**Values of volume per atom and density for crystals that contain titanium**

This table contains calculated volume per atom and density for 14 crystals that contain titanium. Method: vdW-DF-C09. Code: SIESTA 5.4.2. Mean atomic masses are derived from the formulas, not from the calculations.

```
crystal,structure,volume per atom (Å³),mean atomic mass (u),density (g/cm³)
TiSn2Se2S4,C2/m,22.595,63.5,4.666
Zr3Ti3Hg2,R32,18.823,102.3,9.025
TiCd,P4/nmm,18.233,80.1,7.298
TiTa,WC type,17.440,114.4,10.893
TiAlAg6,Pmm2,16.429,90.3,9.123
Ti2NbWSi4,Pmm2,14.927,60.6,6.742
Ti2WMoSi4,Pmm2,14.581,61.0,6.945
TiS,NiAs type,14.514,40.0,4.572
CaTiN2,I-42d,13.868,29.0,3.471
TiCo2Sn,Heusler,13.671,71.1,8.637
TiC,zinc blende,12.996,29.9,3.825
TiNbO4,Cmmm,11.065,34.1,5.122
ZrHfTiN3,Imm2,11.012,59.9,9.038
HfTi3CN3,Amm2,10.160,47.0,7.684
```

A larger volume per atom mostly goes with a higher mean atomic mass in these crystals. A deviation: CaTiN2 has volume per atom 13.868 Å³ and mean atomic mass 29.0 u, while ZrHfTiN3 has volume per atom 11.012 Å³ and mean atomic mass 59.9 u. Although the volume per atom of CaTiN2 is larger, its mean atomic mass is lower. Although CaTiN2 and TiCo2Sn nearly agree in volume per atom, at 13.868 Å³ and 13.671 Å³, their values of mean atomic mass are distinct: 29.0 u and 71.1 u. Averaged over the 3 crystals that contain nitrogen, the volume per atom is 11.680 Å³. The average over the others is 15.934 Å³.